**Change in volume per atom and distance to the site's neighbours of antimony-doped crystals**

The table lists change in volume per atom and distance to the site's neighbours for 9 antimony-doped crystals, calculated with PBE in VASP 6.6.1.

```
crystal,crystal structure,defect,change in volume (%),mean distance to neighbours (Å)
Te5Se,P2,"Sb-doped, cell of 24 atoms",-0.82,2.93
Pb2SeS,R-3m,"Sb-doped, cell of 28 atoms",0.16,3.11
ZnHgS2,P3m1,"Sb-doped, cell of 36 atoms",0.52,2.69
In4AsP3,R3m,"Sb-doped, cell of 32 atoms",1.53,2.77
Al3Pd4Ge,R3,"Sb-doped, cell of 32 atoms",1.72,2.91
HfMnO3,R3c,"Sb-doped, cell of 40 atoms",1.89,2.31
Si5Sn,P3m1,"Sb-doped, cell of 24 atoms",2.42,2.63
BaSi2,P4_132,"Sb-doped, cell of 24 atoms",3.24,2.75
SiO2,P4_2/mnm,"Sb-doped, cell of 24 atoms",9.03,2.05
```

Change in volume per atom is largest for Sb-doped SiO2, at 9.03 %, and smallest for Sb-doped Te5Se, at -0.82 %. Crystals with a larger distance to the site's neighbours mostly have a smaller change in volume per atom. Sb-doped Al3Pd4Ge and Sb-doped ZnHgS2 break the pattern. Distance to the site's neighbours: 2.91 Å for Sb-doped Al3Pd4Ge, 2.69 Å for Sb-doped ZnHgS2. Change in volume per atom: 1.72 % for Sb-doped Al3Pd4Ge, 0.52 % for Sb-doped ZnHgS2, so the change in volume per atom of Sb-doped Al3Pd4Ge is larger. A further case runs against the trend. Sb-doped HfMnO3 has a distance to the site's neighbours of 2.31 Å and a change in volume per atom of 1.89 %, while Sb-doped BaSi2 has 2.75 Å and 3.24 %, so Sb-doped BaSi2 has the larger distance to the site's neighbours of the two, yet its change in volume per atom is larger.